The following table gives calculated volume per atom, density and formation energy for 10 crystals that contain beryllium. The calculations used PET-OMAD-S+D3(BJ) as implemented in UPET 0.3.1. The column for mean atomic mass reflects only the formula of each crystal, not any calculated property.

```
crystal      structure  mean atomic mass (u)  volume per atom (Å³)  density (g/cm³)  formation energy (eV/atom)
BeCl2             Ibam                 26.64                  20.7             2.13                     −1.5005
BeS           P4_2/mnm                 20.54                  14.4             2.36                     −1.1192
BeS        zinc blende                 20.54                  13.8             2.48                     −1.1860
Be2BrCl3            Cm                 34.05                  21.8             2.59                     −1.4278
BeCl2         fluorite                 26.64                  16.7             2.65                     −0.5179
BeCl2        CdI2 type                 26.64                  16.6             2.67                     −1.3210
BeS          rock salt                 20.54                  11.8             2.90                     −0.7270
BeS          NiAs type                 20.54                  11.7             2.92                     −0.7800
Be2GaN2Cl        P-6m2                 25.20                   9.6             4.34                     −0.6375
ZnBeSe2         Pmc2_1                 58.08                  18.9             5.11                     −0.6706
```

The formation energy and the density tend to rise together in this table. BeCl2 (fluorite) has a higher formation energy than BeS (NiAs type) (−0.5179 eV/atom against −0.7800 eV/atom), yet its density is lower, at 2.65 g/cm³ against 2.92 g/cm³. Likewise, BeS (P4_2/mnm) and Be2BrCl3 do not follow the pattern. With −1.1192 eV/atom, BeS (P4_2/mnm) has the higher formation energy of the two, compared with −1.4278 eV/atom for Be2BrCl3, yet the density of BeS (P4_2/mnm) (2.36 g/cm³) is lower than that of Be2BrCl3 (2.59 g/cm³). The formation energy ranges from −1.5005 eV/atom for BeCl2 (Ibam) to −0.5179 eV/atom for BeCl2 (fluorite).